## Crystals of space group Cmmm: density and minimum direct gap

VASP was used with r2SCAN for all entries. The table holds density and minimum direct gap. It covers 13 crystals of space group Cmmm.

```
crystal     density (g/cm³)  minimum direct gap (eV)
Hf3SnO8               10.11                      2.7
Sr2Br2O                4.36                      4.0
AlIn3N4                7.63                      1.0
Ca3ZrSn2O9             4.91                      3.8
Mg3ZnO4                4.48                      4.2
Mg3HgO4                6.53                      1.6
MgZn3O4                6.11                      2.0
ScAlGa2N4              5.75                      1.0
ZrTi2SiO8              4.60                      2.2
ZrSiGe2O8              5.53                      2.8
SrBrCl                 3.09                      5.5
SrCaZr2O6              4.95                      3.9
Ca3ZnO4                4.04                      3.6
```

The minimum direct gap and the density tend to move in opposite directions. A larger minimum direct gap usually comes with a lower density. Hf3SnO8 and ScAlGa2N4 break this trend. Hf3SnO8 has the larger minimum direct gap of the two, 2.7 eV against 1.0 eV. Yet its density is higher: 10.11 g/cm³ against 5.75 g/cm³.

Hf3SnO8 has the highest density in the table, at 10.11 g/cm³. SrBrCl has the lowest, at 3.09 g/cm³. 3 of the crystals contain strontium. Their mean density is 4.13 g/cm³. For the others it is 5.97 g/cm³.